Table of band gaps for crystals of space group Cm that contain tellurium

This table gives calculated values of the band gaps for 9 crystals of space group Cm that contain tellurium, obtained with PBE in FLEUR. The mean atomic masses are determined by the formulas, not by the calculations.

```
crystal	band gap (eV)	mean atomic mass (u)
Cd3Pb3Te3Se2S	0.21	128
Cd3Pb3Te3SeS2	0.27	124
Ge2Pb2TeSe3	0.37	116
GeSnTe2	0.45	112
MgZnCd2Te4	0.99	103
Ge2Sn2Te3S	0.45	100
Ge2TeS	0.69	76
Zn4TeS3	0.81	61
Li2CuTeS3I	1.17	54
```

In most of the table, where the mean atomic mass is higher, the band gap is smaller. Compare MgZnCd2Te4 (mean atomic mass 103 u, band gap 0.99 eV) with Ge2TeS (mean atomic mass 76 u, band gap 0.69 eV). The mean atomic mass is higher for MgZnCd2Te4, but the band gap is larger, contrary to the tendency. The band gap ranges from 0.21 eV for Cd3Pb3Te3Se2S to 1.17 eV for Li2CuTeS3I. These calculations say nothing about whether each crystal can be made. Some of the crystals exist only on paper.